Here we look at 12 crystals with the cubic perovskite structure. Their lattice parameter a, extinction coefficient at 193 nm, transverse speed of sound and refractive index at 193 nm, given in the table, come from calculations with r2SCAN carried out in VASP 6.6.1.

```
crystal  a (Å)  extinction coefficient at 193 nm  transverse speed of sound (km/s)  refractive index at 193 nm
PbZrO3    4.15                              1.93                             3.268                       2.567
SnPbO3    4.07                              1.84                             3.200                       2.166
GeSiO3    3.58                              1.79                             5.153                       2.014
HfPbO3    4.11                              1.65                             3.061                       2.582
NbPbO3    4.06                              1.44                             2.201                       2.044
YAlO3     3.68                              1.27                             5.319                       2.694
GdGaO3    3.82                              1.07                             3.773                       2.505
BaNbO3    4.14                              0.92                             3.811                       1.211
KCdF3     4.40                              0.27                             2.429                       1.724
SrGeO3    3.81                              0.20                             4.654                       2.260
CsCdF3    4.49                              0.18                             2.278                       1.850
SrSiO3    3.66                              0.10                             5.438                       2.151
```

If we order the crystals by transverse speed of sound, the lattice parameter a mostly decreases along the list, so a higher transverse speed of sound tends to come with a smaller lattice parameter a. PbZrO3 and NbPbO3 go against this tendency. PbZrO3 has the higher transverse speed of sound (3.268 km/s against 2.201 km/s), yet its lattice parameter a is larger: 4.15 Å against 4.06 Å. For the 4 crystals that contain lead, the transverse speed of sound averages 2.933 km/s, whereas the remaining crystals have a mean of 4.107 km/s. The transverse speed of sound ranges from 2.201 km/s for NbPbO3 up to 5.438 km/s for SrSiO3.